# Point defects in crystals that contain silicon: change in volume per atom and distance to the site's neighbours

The table lists the change in volume per atom and distance to the site's neighbours of 16 point defects in crystals that contain silicon. All values were calculated with PBE in Quantum ESPRESSO 7.5.

<table>
<tr><th>crystal</th><th>crystal structure</th><th>defect</th><th>change in volume (%)</th><th>mean distance to neighbours (Å)</th></tr>
<tr><td>SiGe</td><td>P-3m1</td><td>Al-doped, cell of 32 atoms</td><td>0.68</td><td>2.447</td></tr>
<tr><td>TaSi2</td><td>P6_422</td><td>16.7% Ge</td><td>1.94</td><td>2.887</td></tr>
<tr><td>PdPtRu2Si4</td><td>Pm</td><td>12.5% Zn</td><td>0.91</td><td>2.588</td></tr>
<tr><td>HfSiC2</td><td>Cm</td><td>10% Sc</td><td>−0.30</td><td>2.155</td></tr>
<tr><td>RuSi</td><td>CsCl type</td><td>Ga-doped, cell of 32 atoms</td><td>0.34</td><td>2.588</td></tr>
<tr><td>SiO2</td><td>P4_12_12</td><td>Ga-doped, cell of 24 atoms</td><td>4.34</td><td>1.836</td></tr>
<tr><td>Si4GeC3</td><td>P-43m</td><td>8.33% N</td><td>−0.49</td><td>1.996</td></tr>
<tr><td>Si5GeN8</td><td>Pm</td><td>In-doped, cell of 28 atoms</td><td>4.82</td><td>2.033</td></tr>
<tr><td>HfNbSi2O8</td><td>I-4m2</td><td>In-doped, cell of 36 atoms</td><td>3.18</td><td>1.958</td></tr>
<tr><td>SnSiO4</td><td>P2</td><td>4.17% N</td><td>−0.79</td><td>1.797</td></tr>
<tr><td>Ni2PtIrSi4</td><td>Pm</td><td>25% Pd, −1% biaxial strain in the (100) plane</td><td>1.66</td><td>2.642</td></tr>
<tr><td>Co8Si7Ge</td><td>R3</td><td>12.5% Ru</td><td>3.04</td><td>2.608</td></tr>
<tr><td>PtIrSiGe</td><td>Pm</td><td>25% Al</td><td>0.67</td><td>2.660</td></tr>
<tr><td>Si4Ge</td><td>R3m</td><td>Mg-doped, cell of 30 atoms</td><td>1.94</td><td>2.575</td></tr>
<tr><td>Ti2NiPtSi4</td><td>Pm</td><td>12.5% Bi</td><td>6.99</td><td>2.869</td></tr>
<tr><td>HfTiMo2Si4</td><td>Pmm2</td><td>25% Ge</td><td>1.84</td><td>2.887</td></tr>
</table>

There is no clear link between the distance to the site's neighbours and the change in volume per atom in this set. A similar distance to the site's neighbours does not mean a similar change in volume per atom. TaSi2 with 16.7% Ge and Ti2NiPtSi4 with 12.5% Bi show this. Their distances to the site's neighbours are 2.887 Å and 2.869 Å, their changes in volume per atom 1.94 % and 6.99 %.